## Computed work function and surface energy for films that contain copper

For 17 films that contain copper, the work function and surface energy come from calculations with PBEsol in GPAW. The table collects them.

<table>
<tr><th>crystal</th><th>crystal structure</th><th>film</th><th>work function (eV)</th><th>surface energy (J/m²)</th></tr>
<tr><td>Co3Cu(100)</td><td>I4/mmm</td><td>3.5 Å</td><td>4.807</td><td>2.463</td></tr>
<tr><td>CuPt(11-20)</td><td>R-3m</td><td>5.4 Å</td><td>5.161</td><td>2.222</td></tr>
<tr><td>CoCu(10-10)</td><td>NiAs type</td><td>8.5 Å</td><td>4.896</td><td>2.067</td></tr>
<tr><td>ZrCuSiP(100)</td><td>P4/nmm</td><td>3.6 Å</td><td>4.624</td><td>1.827</td></tr>
<tr><td>NiCu2(001)</td><td>I4/mmm</td><td>21.1 Å</td><td>4.772</td><td>1.819</td></tr>
<tr><td>Al2Cu3(001)</td><td>C2/m</td><td>4.2 Å</td><td>4.495</td><td>1.671</td></tr>
<tr><td>NiCu5(100)</td><td>C2/m</td><td>12.2 Å</td><td>4.967</td><td>1.649</td></tr>
<tr><td>Al2CuAu(001)</td><td>P2_1/m</td><td>18.9 Å</td><td>4.556</td><td>1.585</td></tr>
<tr><td>Ni2CuSn(100)</td><td>Ama2</td><td>6.4 Å</td><td>4.758</td><td>1.432</td></tr>
<tr><td>Cu3Au2(001)</td><td>C2/m</td><td>11.1 Å</td><td>4.776</td><td>1.392</td></tr>
<tr><td>ZnCu(10-10)</td><td>R-3m</td><td>5.3 Å</td><td>4.369</td><td>1.387</td></tr>
<tr><td>LiBeCuIr(110)</td><td>F-43m</td><td>3.9 Å</td><td>3.856</td><td>1.381</td></tr>
<tr><td>AlCu(11-20)</td><td>R-3m</td><td>9.6 Å</td><td>4.362</td><td>1.308</td></tr>
<tr><td>Al3Cu(010)</td><td>C2/m</td><td>6.9 Å</td><td>4.234</td><td>1.154</td></tr>
<tr><td>CuAuSn2(001)</td><td>Pnnm</td><td>8.6 Å</td><td>4.549</td><td>0.886</td></tr>
<tr><td>VCuTeO(100)</td><td>P4/nmm</td><td>3.6 Å</td><td>3.918</td><td>0.402</td></tr>
<tr><td>CuSbS2(100)</td><td>Pmn2_1</td><td>3.9 Å</td><td>4.429</td><td>0.203</td></tr>
</table>

Crystals with a larger work function mostly have a higher surface energy as well. CuSbS2(100) and LiBeCuIr(110) go against this. CuSbS2(100) has a larger work function (4.429 eV against 3.856 eV), yet its surface energy is lower (0.203 J/m² against 1.381 J/m²). A similar work function does not mean a similar surface energy. Co3Cu(100) has 4.807 eV and Ni2CuSn(100) has 4.758 eV, but their surface energies are 2.463 J/m² and 1.432 J/m².